# A table of minimum optical phonon frequency and density for crystals of space group R-3m

For 9 crystals of space group R-3m we list here the minimum optical phonon frequency and density, which were obtained from calculations with PET-MAD-S 1.6, carried out in UPET. The mean atomic mass is listed alongside the calculated values, although it follows simply from the composition given by the formula.

\begin{tabular}{lrrr}
\hline
crystal & mean atomic mass (u) & min. optical phonon at Γ (cm⁻¹) & density (g/cm³) \\
\hline
LiYF4 & 28.6 & -180.61 & 3.8 \\
Ba2CuClO2 & 67.6 & 45.10 & 4.5 \\
InAgCl2 & 73.4 & 38.82 & 4.7 \\
AlInTe2 & 99.3 & 51.59 & 5.8 \\
PtPb3S8 & 89.4 & 45.93 & 5.9 \\
MgPb3S4 & 96.8 & 37.77 & 6.6 \\
Nb5C2N3 & 53.1 & 83.64 & 7.9 \\
SrHfN2 & 73.5 & 102.70 & 8.6 \\
TaAlC2 & 58.0 & 173.19 & 9.2 \\
\hline
\end{tabular}

The minimum optical phonon frequency broadly follows the density, so that crystals whose density is higher tend to have a minimum optical phonon frequency that is higher too. Compare MgPb3S4 and Ba2CuClO2. Although the density of MgPb3S4 is higher (6.6 g/cm³ against 4.5 g/cm³), its minimum optical phonon frequency (37.77 cm⁻¹) is lower than the 45.10 cm⁻¹ of Ba2CuClO2. The highest minimum optical phonon frequency in the table belongs to TaAlC2 and the lowest to LiYF4, the two values being 173.19 cm⁻¹ and -180.61 cm⁻¹.

Following common practice, the table reports imaginary phonon frequencies as negative values, and each of these indicates that the structure, as given, is not stable.